A survey of crystals of four elements: computed minimum direct gap and effective electron mass

The following table reports calculated values of the minimum direct gap and effective electron mass for 7 crystals of four elements, obtained at the MS0 level in VASP. Structural relaxation preceded the calculations and was performed with HSE06.

<table>
<tr><th>crystal</th><th>structure</th><th>minimum direct gap (eV)</th><th>electron mass (mₑ)</th></tr>
<tr><td>Li8SiSnO8</td><td>Amm2</td><td>3.990</td><td>0.69</td></tr>
<tr><td>ScHfTaO6</td><td>P4_2nm</td><td>3.928</td><td>1.57</td></tr>
<tr><td>Li8ZrSnO8</td><td>Amm2</td><td>3.863</td><td>0.72</td></tr>
<tr><td>Li8SnPbO8</td><td>Amm2</td><td>2.508</td><td>0.59</td></tr>
<tr><td>BeAg2SnS4</td><td>I-4</td><td>1.416</td><td>0.21</td></tr>
<tr><td>AlCdAgTe3</td><td>Cm</td><td>0.791</td><td>0.11</td></tr>
<tr><td>ZnInAsTe</td><td>R3m</td><td>0.404</td><td>0.04</td></tr>
</table>

The minimum direct gap spans the range from 0.404 eV for ZnInAsTe to 3.990 eV for Li8SiSnO8. Taken together, the entries show the effective electron mass growing with the minimum direct gap in most cases, so that a larger minimum direct gap mostly goes with a larger effective electron mass. One pair that goes against it is Li8SiSnO8 and ScHfTaO6. Although Li8SiSnO8 has the larger minimum direct gap, 3.990 eV compared with 3.928 eV, its effective electron mass of 0.69 mₑ is smaller than the 1.57 mₑ of ScHfTaO6. For the 4 crystals that contain oxygen, the mean minimum direct gap comes to 3.572 eV, and for the remaining crystals to 0.870 eV. ScHfTaO6 and Li8ZrSnO8 have nearly the same minimum direct gap, 3.928 eV and 3.863 eV, but clearly different effective electron masses, 1.57 mₑ and 0.72 mₑ.